The following table gives the maximum gap near the Fermi level, outward shift of the neighbours, defect formation energy and maximum shift of a host atom for 11 point defects in crystals that contain tin. Every entry is the result of a PBEsol calculation performed with the unnamed plane-wave code.

| crystal | crystal structure | defect | max. gap near the Fermi level (eV) | mean outward shift of neighbours (Å) | defect formation energy (eV) | max. shift of a host atom (Å) |
|---|---|---|---|---|---|---|
| Si6GeSnO16 | C2 | O vacancy (site 3 of 8), cell of 23 atoms | 3.719 | -0.3 | 3.751 | 0.91 |
| Cd3Cu2Sn3O8 | C2 | O vacancy (next to 1 Cu and 1 Sn), cell of 31 atoms | 0.360 | -0.3 | 2.966 | 0.55 |
| MgSnO2 | P2_1/m | O vacancy (next to 3 Mg and 1 Sn), cell of 31 atoms | 0.585 | 0.0 | 5.189 | 0.52 |
| Si2GeSnO8 | C2 | O vacancy (site 3 of 4), cell of 23 atoms | 3.670 | -0.1 | 3.507 | 0.48 |
| Mg2SnS3 | Immm | S vacancy (site 2 of 2), cell of 29 atoms | 0.335 | -0.1 | 3.013 | 0.43 |
| Si3Sn9O16 | C222 | O vacancy (site 5 of 6), cell of 27 atoms | 1.026 | 0.4 | 3.608 | 0.36 |
| GeSnO4 | Cmmm | Sn-on-Ge antisite, cell of 24 atoms | 1.297 | 0.1 | 0.104 | 0.13 |
| GeSn3O8 | P2/m | Sn-on-Ge antisite, cell of 48 atoms | 1.069 | 0.1 | -0.270 | 0.13 |
| CdCu2SnSe4 | I-42m | Cd-on-Sn antisite, cell of 32 atoms | 0.314 | 0.0 | 0.418 | 0.09 |
| Mg2SnPbSe4 | Pmm2 | Pb-on-Sn antisite, cell of 32 atoms | 0.724 | 0.0 | -0.211 | 0.03 |
| Ca3SnSe4 | Pmmm | Ca-on-Sn antisite, cell of 32 atoms | 1.244 | 0.0 | -3.290 | 0.03 |

No crystal in the table exceeds the O vacancy in Si6GeSnO16 in maximum gap near the Fermi level (3.719 eV), and none falls below the Cd-on-Sn antisite in CdCu2SnSe4 (0.314 eV). Between maximum gap near the Fermi level and maximum shift of a host atom the table shows no evident connection. I find the O vacancy in Si6GeSnO16 and the O vacancy in Si2GeSnO8 almost equal in maximum gap near the Fermi level (3.719 eV and 3.670 eV), yet far apart in maximum shift of a host atom (0.91 Å and 0.48 Å). Each defect is taken as neutral, and atoms are exchanged with the pure elements when computing its energy.